For 8 films that contain sulfur, the table gives the mean nearest-neighbour distance, ionisation energy, minimum direct gap and electron affinity as calculated with r2SCAN+D3(BJ) in the unnamed code.

| crystal | crystal structure | film | mean nearest-neighbour distance (Å) | ionisation energy (eV) | minimum direct gap (eV) | electron affinity (eV) |
|---|---|---|---|---|---|---|
| LaSO(110) | Cmce | 13.4 Å | 2.23 | 3.7 | 2.142 | 1.61 |
| KYS2(11-20) | R-3m | 6.1 Å | 2.77 | 4.4 | 2.159 | 2.29 |
| LiCuS(11-20) | P6_3/mmc | 5.8 Å | 2.26 | 5.4 | 2.557 | 3.18 |
| Zn5Be15Te2S18(11-20) | – | 9 Å, Te at the surface | 2.09 | 6.2 | 3.175 | 3.35 |
| BaTiS4(001) | C2/c | 8.3 Å | 2.32 | 5.3 | 1.593 | 3.75 |
| ZrSO(100) | P4/nmm | 9.0 Å | 2.29 | 6.1 | 1.930 | 4.22 |
| CdSO4(100) | Pmn2_1 | 9.8 Å | 1.60 | 7.9 | 4.042 | 4.33 |
| Ag2GeTeS2(010) | Imm2 | 5.9 Å | 2.35 | 5.1 | 0.712 | 4.41 |

In most cases, a crystal with a larger minimum direct gap has a smaller mean nearest-neighbour distance. Compare KYS2(11-20) and BaTiS4(001): the minimum direct gap of KYS2(11-20) is larger (2.159 eV against 1.593 eV), but its mean nearest-neighbour distance is larger (2.77 Å against 2.32 Å). Of all entries, CdSO4(100) has the largest minimum direct gap (4.042 eV) and Ag2GeTeS2(010) the smallest minimum direct gap (0.712 eV). Similar minimum direct gap does not mean similar mean nearest-neighbour distance: LaSO(110) and KYS2(11-20) have 2.142 eV and 2.159 eV, but 2.23 Å and 2.77 Å.